### Tin-doped crystals that contain arsenic: change in volume per atom and distance to the site's neighbours

Consider 11 tin-doped crystals that contain arsenic. For each of them, change in volume per atom and distance to the site's neighbours were calculated with GFN1-xTB, using tblite, and the results are collected in the table.

| crystal | crystal structure | defect | change in volume (%) | mean distance to neighbours (Å) |
|---|---|---|---|---|
| BAs | zinc blende | Sn-doped, cell of 32 atoms | 1.0 | 2.194 |
| Al6As3P2N | P31m | Sn-doped, cell of 36 atoms | 0.0 | 2.298 |
| In2AsP | P3m1 | Sn-doped, cell of 36 atoms | -0.6 | 2.605 |
| Al2Ga3As5 | R3m | Sn-doped, cell of 30 atoms | 2.3 | 2.613 |
| Al4Ga2AsP5 | Cm | Sn-doped, cell of 36 atoms | 0.3 | 2.643 |
| Al3Ga3AsP5 | Cm | Sn-doped, cell of 24 atoms | 1.1 | 2.655 |
| Ga4As3P | P3m1 | Sn-doped, cell of 32 atoms | 1.0 | 2.668 |
| Al4Ga3As7 | R3m | Sn-doped, cell of 42 atoms | 1.4 | 2.687 |
| Al2Ga6As7P | P3m1 | Sn-doped, cell of 48 atoms | 0.8 | 2.695 |
| GaAs | Cmc2_1 | Sn-doped, +1% biaxial strain in the (10-10) plane, cell of 32 atoms | 1.2 | 2.698 |
| Al2AsP | P-3m1 | Sn-doped, cell of 48 atoms | 0.0 | 2.719 |

If the crystals are sorted by distance to the site's neighbours, the change in volume per atom column does not follow in any clear way. At the top of the range stands Sn-doped Al2AsP, with a distance to the site's neighbours of 2.719 Å. At the bottom stands Sn-doped BAs, with 2.194 Å. Similar distance to the site's neighbours does not guarantee similar change in volume per atom, as Sn-doped GaAs (2.698 Å, 1.2 %) and Sn-doped Al2AsP (2.719 Å, 0.0 %) show.